For 13 crystals that contain vanadium, we worked out the density of states near the Fermi level and mean nearest-neighbour distance. The method was PBE, and the program was CP2K. The table shows the values.

```json
[
  {"crystal": "VRuSi", "structure": "half-Heusler", "DOS within 0.2 eV of the Fermi level (states/eV per atom)": 1.50, "mean nearest-neighbour distance (Å)": 2.478},
  {"crystal": "VRe3", "structure": "Cmmm", "DOS within 0.2 eV of the Fermi level (states/eV per atom)": 0.92, "mean nearest-neighbour distance (Å)": 2.614},
  {"crystal": "TiVP2", "structure": "Imm2", "DOS within 0.2 eV of the Fermi level (states/eV per atom)": 0.91, "mean nearest-neighbour distance (Å)": 2.427},
  {"crystal": "VCo2Sn", "structure": "Heusler", "DOS within 0.2 eV of the Fermi level (states/eV per atom)": 0.85, "mean nearest-neighbour distance (Å)": 2.617},
  {"crystal": "VGa2", "structure": "P6/mmm", "DOS within 0.2 eV of the Fermi level (states/eV per atom)": 0.76, "mean nearest-neighbour distance (Å)": 2.577},
  {"crystal": "TaVSnC", "structure": "Pmm2", "DOS within 0.2 eV of the Fermi level (states/eV per atom)": 0.57, "mean nearest-neighbour distance (Å)": 2.190},
  {"crystal": "VH2", "structure": "fluorite", "DOS within 0.2 eV of the Fermi level (states/eV per atom)": 0.48, "mean nearest-neighbour distance (Å)": 1.823},
  {"crystal": "Ta2NbV2C5", "structure": "Immm", "DOS within 0.2 eV of the Fermi level (states/eV per atom)": 0.46, "mean nearest-neighbour distance (Å)": 2.165},
  {"crystal": "Ta5VN3", "structure": "Cm", "DOS within 0.2 eV of the Fermi level (states/eV per atom)": 0.42, "mean nearest-neighbour distance (Å)": 2.107},
  {"crystal": "VSi4SnC4", "structure": "Imm2", "DOS within 0.2 eV of the Fermi level (states/eV per atom)": 0.40, "mean nearest-neighbour distance (Å)": 2.010},
  {"crystal": "VMnO4", "structure": "Cmmm", "DOS within 0.2 eV of the Fermi level (states/eV per atom)": 0.33, "mean nearest-neighbour distance (Å)": 1.912},
  {"crystal": "VW4C5", "structure": "P-6m2", "DOS within 0.2 eV of the Fermi level (states/eV per atom)": 0.32, "mean nearest-neighbour distance (Å)": 2.176},
  {"crystal": "V2O5", "structure": "Cmmm", "DOS within 0.2 eV of the Fermi level (states/eV per atom)": 0.19, "mean nearest-neighbour distance (Å)": 1.819}
]
```

- Of all the crystals, VCo2Sn has the largest mean nearest-neighbour distance (2.617 Å). V2O5 has the smallest mean nearest-neighbour distance (1.819 Å).
- There is a trend in the table. Crystals with a higher density of states near the Fermi level tend to have a larger mean nearest-neighbour distance.
- The trend does not hold for VH2 and VW4C5. VH2 has a density of states near the Fermi level of 0.48 states/eV per atom and VW4C5 one of 0.32 states/eV per atom. Still, the mean nearest-neighbour distance of VH2 is smaller: 1.823 Å against 2.176 Å.